## Computed work function and density of states near the Fermi level, films with (11-20) faces

Listed below are 11 films with (11-20) faces with their work function and density of states near the Fermi level. All values were calculated with PBE, using SIESTA 5.4.2. Geometries come from an earlier relaxation with PBEsol.

```
crystal          crystal structure                   film  work function (eV)  DOS within 0.2 eV of the Fermi level (states/eV per atom)
Si4GeC(11-20)                 P3m1                  7.2 Å                4.67                                                       0.23
CoPt(11-20)                WC type                  5.4 Å                4.63                                                       1.39
Ta3W2N5(11-20)                   –  7 Å, W at the surface                4.41                                                       0.52
TiNiSi4(11-20)                R-3m                  7.3 Å                4.38                                                       0.47
In2Ni2Au(11-20)               P3m1                  6.4 Å                4.25                                                       0.60
PdPtTe2(11-20)               P-3m1                  4.2 Å                4.19                                                       1.15
CuPtSn2(11-20)               P-3m1                  4.1 Å                4.12                                                       0.40
TaN(11-20)                 WC type                 10.2 Å                4.08                                                       0.41
Ti(11-20)                   P6/mmm                 11.3 Å                3.77                                                       1.38
TiMoN2(11-20)                P-6m2                  8.5 Å                3.64                                                       0.51
NbN(11-20)               NiAs type                  5.9 Å                3.53                                                       0.71
```

At the top of the range in density of states near the Fermi level stands CoPt(11-20), with 1.39 states/eV per atom. At the bottom stands Si4GeC(11-20), with 0.23 states/eV per atom. No clear pattern links the work function to the density of states near the Fermi level among these crystals. The 3 crystals that contain platinum have a mean density of states near the Fermi level of 0.98 states/eV per atom. The others average 0.60 states/eV per atom.